### Table of volume per atom, density and minimum direct gap for crystals of space group P3m1

With GPAW 26.7.0, the volume per atom, density and minimum direct gap were computed at the PBE level for 11 crystals of space group P3m1, which are collected in the following table. The mean atomic mass is not a calculated result but follows directly from the chemical formula.

| crystal | volume per atom (Å³) | density (g/cm³) | minimum direct gap (eV) | mean atomic mass (u) |
|---|---|---|---|---|
| CdHgS2 | 26.5 | 5.9 | 0.2 | 94 |
| SrGaGeH | 19.8 | 4.8 | 0.4 | 58 |
| Zn4Te3Se | 27.9 | 5.4 | 0.6 | 90 |
| Ga2AsP | 22.6 | 4.5 | 0.7 | 61 |
| ZnPbSe2 | 30.8 | 5.8 | 1.3 | 108 |
| ZnPbTeSe | 34.6 | 5.7 | 1.4 | 120 |
| Na2InBr2Cl | 29.2 | 3.4 | 3.0 | 59 |
| Ti3SnO8 | 25.9 | 2.1 | 3.5 | 33 |
| BeSiN2 | 8.6 | 3.1 | 3.6 | 16 |
| La5LuO9 | 16.1 | 7.0 | 3.8 | 68 |
| Si3GeO8 | 18.6 | 2.1 | 4.6 | 24 |

Crystals with a higher density tend to have a higher mean atomic mass as well. Against this tendency, the mean atomic mass of La5LuO9 (68 u) is lower than that of ZnPbTeSe (120 u), even though the density of La5LuO9 (7.0 g/cm³) is higher than that of ZnPbTeSe (5.7 g/cm³).

That ZnPbTeSe is less dense than La5LuO9 while having heavier atoms is accounted for by the room each atom occupies, 34.6 Å³ compared with 16.1 Å³. The average density differs between the 3 crystals that contain selenium (5.6 g/cm³) and the rest of the table (4.1 g/cm³).